**Shear modulus, volume per atom and density of crystals that contain chromium**

The shear modulus, volume per atom and density given here for 10 crystals that contain chromium were obtained by calculation, using PBE as implemented in VASP 6.6.1. The mean atomic mass needs no calculation. It is given by the formula of each crystal. Because PBE usually overestimates volumes slightly, the densities it gives are slightly lower than measured.

```
crystal,structure,shear modulus (GPa),mean atomic mass (u),volume per atom (Å³),density (g/cm³)
CrTe,rock salt,30,89.80,23.42,6.368
LiCrRu2,Heusler,75,65.27,12.36,8.772
Cr3Mo,Fm-3m,115,62.98,12.66,8.263
TaCrO4,Cmmm,102,49.49,11.09,7.411
Ca2CrWO8,I-4m2,27,37.00,14.90,4.123
CsLiCrO4,F-43m,13,36.55,19.91,3.049
CrSi2,P6_422,157,36.06,11.88,5.040
CrN,rock salt,104,33.00,8.91,6.150
CrN,I4/mmm,148,33.00,8.85,6.191
TiCrN2,P4/mmm,166,31.97,9.26,5.733
```

Of all crystals in the table, TiCrN2 has the highest shear modulus (166 GPa) and CsLiCrO4 the lowest (13 GPa). The shear modulus and the volume per atom tend to run in opposite directions here: a higher shear modulus usually comes with a smaller volume per atom. Compare CrSi2 with CrN (rock salt). Although CrSi2 has the higher shear modulus (157 GPa, against 104 GPa for CrN (rock salt)), its volume per atom of 11.88 Å³ is larger than the 8.91 Å³ of CrN (rock salt). A further exception is Cr3Mo compared with TaCrO4: Cr3Mo has the higher shear modulus (115 GPa against 102 GPa), yet its volume per atom of 12.66 Å³ is larger than the 11.09 Å³ found for TaCrO4. The mean shear modulus is 47 GPa for the 3 crystals that contain oxygen and 114 GPa for all the others.